# Calculated longitudinal speed of sound, elastic constant C12 and Poisson's ratio of crystals that contain cobalt

This table gives the longitudinal speed of sound, elastic constant C12 and Poisson's ratio of 10 crystals that contain cobalt, as obtained from MACE-MPA-0 calculations carried out in MACE 0.3.16.

```
crystal            longitudinal speed of sound (km/s)  C12 (GPa)  Poisson's ratio
Sc2CoSn (P4/mmm)                                 4.76       33.8            0.306
AlCoCu (P3m1)                                    5.58       94.4            0.320
InCo4Bi (P-6m2)                                  3.89      128.0            0.378
FeCo2Ni (P3m1)                                   5.55      144.5            0.331
MnCo3 (P-6m2)                                    5.84      148.0            0.287
FeCo3Ni3Pt (P4mm)                                5.58      150.4            0.291
Ta5CoMo4 (P4/mmm)                                5.08      163.9            0.358
Co2NiCu (P4/mmm)                                 5.92      165.7            0.291
TiCo2Ir (P4/mmm)                                 5.41      193.4            0.292
CoRu2Mo (P4/mmm)                                 6.49      198.1            0.293
```

Of all entries, CoRu2Mo shows the highest longitudinal speed of sound, at 6.49 km/s, while InCo4Bi shows the lowest longitudinal speed of sound, at 3.89 km/s. Looking down the table, one sees that the Poisson's ratio mostly runs opposite to the longitudinal speed of sound: crystals with a higher longitudinal speed of sound usually have a lower Poisson's ratio. The trend does not hold for AlCoCu and TiCo2Ir. Although AlCoCu has the higher longitudinal speed of sound of the two (5.58 km/s against 5.41 km/s), its Poisson's ratio is higher than that of TiCo2Ir (0.320 against 0.292).